**Table of change in volume per atom, density of states near the Fermi level and distance to the site's neighbours for zinc-doped crystals**

The 14 zinc-doped crystals in the table come with their change in volume per atom, density of states near the Fermi level and distance to the site's neighbours. These are r2SCAN results from VASP 6.6.1.

```
crystal	crystal structure	defect	change in volume (%)	DOS within 0.4 eV of the Fermi level (states/eV per atom)	mean distance to neighbours (Å)
Ti3Au	Pm-3n	Zn-doped, cell of 32 atoms	-0.282	0.996	2.841
Pd2Si	P-62m	Zn-doped, cell of 27 atoms	0.788	0.284	2.545
Ag	hcp	Zn-doped, cell of 36 atoms	-0.523	0.249	2.874
Ga4PN3	P3m1	Zn-doped, cell of 32 atoms	-0.442	0.048	2.048
FePd3	Cu3Au type	Zn-doped, cell of 32 atoms	0.082	0.728	2.751
CaPt2	cubic Laves	Zn-doped, cell of 24 atoms	-0.193	0.524	2.632
IrO2	rutile	Zn-doped, cell of 24 atoms	-0.124	0.478	2.030
Cu3Sn	P6_3/mmc	Zn-doped, cell of 24 atoms	-2.431	0.271	2.637
Rh	fcc	Zn-doped, cell of 27 atoms	-0.022	1.361	2.687
Cu4Pd	P4_2/m	Zn-doped, cell of 40 atoms	0.339	0.293	2.618
Li2InNi	F-43m	Zn-doped, cell of 32 atoms	-0.366	0.438	2.610
CoSi2	fluorite	Zn-doped, cell of 24 atoms	2.370	0.234	2.446
Ta2Cu3	I4/mmm	Zn-doped, cell of 25 atoms	0.581	0.739	2.692
CuAu3	Cu3Au type	Zn-doped, cell of 32 atoms	0.406	0.285	2.852
```

The change in volume per atom ranges from -2.431 % for Zn-doped Cu3Sn to 2.370 % for Zn-doped CoSi2. In these crystals, change in volume per atom and density of states near the Fermi level do not appear to be related in any clear way.